# Table: electron affinity, layer spacing and band gap of sheets that contain selenium

Calculated electron affinity, layer spacing and band gap for 11 sheets that contain selenium are tabulated here. Method: rVV10, program: unnamed code.

| crystal | form | electron affinity (eV) | layer spacing (Å) | band gap (eV) |
|---|---|---|---|---|
| BiSe2 | 2 layers | 4.2 | 4.97 | 0.8 |
| PtSe2 | 2 layers | 4.8 | 5.31 | 0.3 |
| PtGeSe2S2 | 2 layers | 5.0 | 5.58 | 0.9 |
| PtSnSe4 | 4 layers | 5.1 | 5.62 | 0.3 |
| GeSe | 4 layers | 3.9 | 5.63 | 1.0 |
| Sb2Se3 | 2 layers | 4.5 | 6.21 | 0.7 |
| HfSe2 | 2 layers | 5.2 | 6.36 | 0.5 |
| MoSe2 | 2 layers | 4.1 | 6.57 | 1.1 |
| WSe2 | 5 layers | 4.0 | 6.62 | 1.0 |
| MgPSe3 | 2 layers | 4.1 | 6.74 | 1.9 |
| BiSbTeSe2 | turned 180°, Se over Se | 5.0 | 10.89 | 0.6 |

Where the band gap is larger, the electron affinity is smaller in most cases. The comparison between MgPSe3 and GeSe breaks the pattern. The band gap is 1.9 eV for MgPSe3 and 1.0 eV for GeSe, but the electron affinity of MgPSe3, 4.1 eV, is larger than the 3.9 eV found for GeSe.

A further exception: PtGeSe2S2 has the larger band gap (0.9 eV against 0.7 eV), yet its electron affinity is larger than that of Sb2Se3 (5.0 eV against 4.5 eV). The 3 crystals that contain platinum have a mean band gap of 0.5 eV. The others average 0.9 eV.